Minimum direct gaps for a set of crystals that contain titanium

I ran MS2 calculations in VASP for 16 crystals that contain titanium, and the table below gives the minimum direct gaps that came out of them. Before these calculations, the structures were relaxed with r2SCAN. I included the mean atomic mass, though it comes from the formula alone and not from the calculations.

```
crystal    structure  minimum direct gap (eV)  mean atomic mass (u)
Li4TiCO6          C2                    4.600                 15.30
TiSiN2O         P2_1                    2.809                 23.99
TiO2          rutile                    2.227                 26.62
TiO2            Pnma                    2.231                 26.62
Ti2SiGeO8        I-4                    2.995                 27.04
TiMnO3           R-3                    1.843                 30.16
ScTi2AgO6      I-42m                    1.983                 34.46
Y2Ti2O7         C2/m                    4.354                 35.05
BaCaTi2O6     P4/mmm                    2.275                 36.91
YTi2AgO6       I-42m                    1.702                 38.85
ZrHfTi2O8       Cmm2                    2.780                 41.12
La2Ti2O7       Fd-3m                    3.253                 44.14
Zr2HfTiO8        P-1                    2.827                 44.73
LaTiNO2         Pmma                    1.055                 46.56
ZrHf2TiO8       C2/m                    2.879                 52.01
Ba2TiSnO6     P4/mmm                    2.430                 53.72
```

Of all the crystals in the table, Li4TiCO6 has the largest minimum direct gap, at 4.600 eV, while LaTiNO2 has the smallest, at 1.055 eV. Between the mean atomic mass and the minimum direct gap I can see no clear relation in this table. A similar mean atomic mass does not guarantee a similar minimum direct gap: ScTi2AgO6 and Y2Ti2O7 have mean atomic masses of 34.46 u and 35.05 u but minimum direct gaps of 1.983 eV and 4.354 eV.